### Crystals of space group I4/mmm: density and mean nearest-neighbour distance

The density and mean nearest-neighbour distance shown here were obtained from PET-OMat-S calculations in UPET 0.3.1 for 17 crystals of space group I4/mmm. The mean atomic mass was not calculated in the runs. It was worked out from the chemical formula.

| crystal | mean atomic mass (u) | density (g/cm³) | mean nearest-neighbour distance (Å) |
|---|---|---|---|
| Au3Sn | 177 | 15.0 | 3.018 |
| Ti2TaW5 | 149 | 15.2 | 2.767 |
| LaIr2Si2 | 116 | 10.8 | 2.587 |
| LaAu2B2 | 111 | 11.4 | 2.300 |
| Ge2SnTe3 | 108 | 6.1 | 2.982 |
| Gd2TeO2 | 95 | 7.9 | 2.522 |
| Tl2CuPb2O6 | 89 | 9.6 | 2.122 |
| HfNi2Si2 | 70 | 8.6 | 2.387 |
| Ti2Cd | 69 | 6.2 | 2.841 |
| LaNi2P2 | 64 | 6.8 | 2.460 |
| Co | 59 | 8.9 | 2.434 |
| Pr2CuO4 | 58 | 6.8 | 2.204 |
| Al3In | 49 | 4.2 | 3.009 |
| CeNi2B2C | 49 | 7.2 | 1.874 |
| Sr2MoO4 | 48 | 5.3 | 2.153 |
| TiSi2 | 35 | 4.0 | 2.650 |
| Na | 23 | 1.0 | 3.634 |

Across the table, the mean nearest-neighbour distance did not follow the density in any clear way.